Below are the ionisation energy and minimum direct gap for 16 films with (100) faces. All values come from RPBE calculations that I ran in SIESTA 5.4.2. The crystal structures were relaxed beforehand with PBE.

| crystal | crystal structure | film | ionisation energy (eV) | minimum direct gap (eV) |
|---|---|---|---|---|
| ZrO2(100) | Pca2_1 | 13.3 Å | 6.90 | 3.64 |
| LiGeBO4(100) | I-4 | 9.1 Å | 6.95 | 3.42 |
| YTaO4(100) | P2_1 | 5.2 Å | 6.38 | 3.12 |
| SiO2(100) | C222_1 | 8.8 Å | 7.02 | 2.63 |
| Ga2O3(100) | C2/m | 18.2 Å | 6.86 | 2.06 |
| AlGa4P5(100) | I-4m2 | 7.8 Å | 5.24 | 1.89 |
| SnSiO4(100) | P-42_1m | 9.1 Å | 7.14 | 1.76 |
| AlGaS3(100) | C2/m | 15.1 Å | 6.08 | 1.73 |
| Al5As4P(100) | Imm2 | 8.0 Å | 5.22 | 1.32 |
| Ga2In3As2P3(100) | Imm2 | 8.3 Å | 4.88 | 1.25 |
| KMgAs(100) | P4/nmm | 9.2 Å | 3.11 | 1.14 |
| In5AsP4(100) | Imm2 | 6.4 Å | 4.95 | 0.97 |
| Ge5C(100) | Imm2 | 3.8 Å | 4.59 | 0.95 |
| Ga2InAs3(100) | I-4m2 | 6.2 Å | 4.71 | 0.94 |
| Al4GaAs5(100) | Imm2 | 6.1 Å | 5.13 | 0.65 |
| Ga3As2N(100) | I-4m2 | 3.8 Å | 4.49 | 0.35 |

I see a tendency for the ionisation energy to follow the minimum direct gap: where the minimum direct gap is larger, the ionisation energy is mostly higher too. Not every crystal fits. Compared with SnSiO4(100), YTaO4(100) has a larger minimum direct gap (3.12 eV versus 1.76 eV) but a lower ionisation energy (6.38 eV versus 7.14 eV).